Calculated density of states near the Fermi level and work function of films that contain molybdenum

I used PySCF 2.15.1 with PBE to calculate the density of states near the Fermi level and work function for 10 films that contain molybdenum. The table gives the values I obtained. Before these calculations, I had relaxed the crystal structures with PBEsol.

| crystal | crystal structure | film | DOS within 0.2 eV of the Fermi level (states/eV per atom) | work function (eV) |
|---|---|---|---|---|
| Mo5Si2C3(11-20) | – | 7 Å, Si at the surface | 0.59 | 4.95 |
| Mo5P2C3(11-20) | – | 7 Å, P at the surface | 0.55 | 4.64 |
| RuMo(11-20) | WC type | 9.6 Å | 1.02 | 4.33 |
| W2Mo9(111) | – | 10 Å, W at the surface | 0.68 | 4.24 |
| Mo5Ge2C3(11-20) | – | 7 Å, Ge at the surface | 0.60 | 4.68 |
| Nb2Mo9(111) | – | 10 Å, Nb at the surface | 1.00 | 3.61 |
| MoC(11-20) | – | 7 Å, C at the surface | 0.45 | 4.26 |
| TaMo(100) | Cmmm | 9.6 Å | 1.20 | 3.88 |
| WMo5(100) | P2/m | 5.4 Å | 1.20 | 3.48 |
| Ag2Mo9(111) | – | 10 Å, Ag at the surface | 0.90 | 4.11 |

When I compared the work function with the density of states near the Fermi level, a larger work function was most of the time linked to a lower density of states near the Fermi level. For Mo5Ge2C3(11-20) and MoC(11-20), the relation is reversed. The work function of Mo5Ge2C3(11-20) is larger (4.68 eV against 4.26 eV), but its density of states near the Fermi level is higher (0.60 states/eV per atom against 0.45 states/eV per atom). At the top of the range for work function is Mo5Si2C3(11-20) with 4.95 eV, and at the bottom is WMo5(100) with 3.48 eV.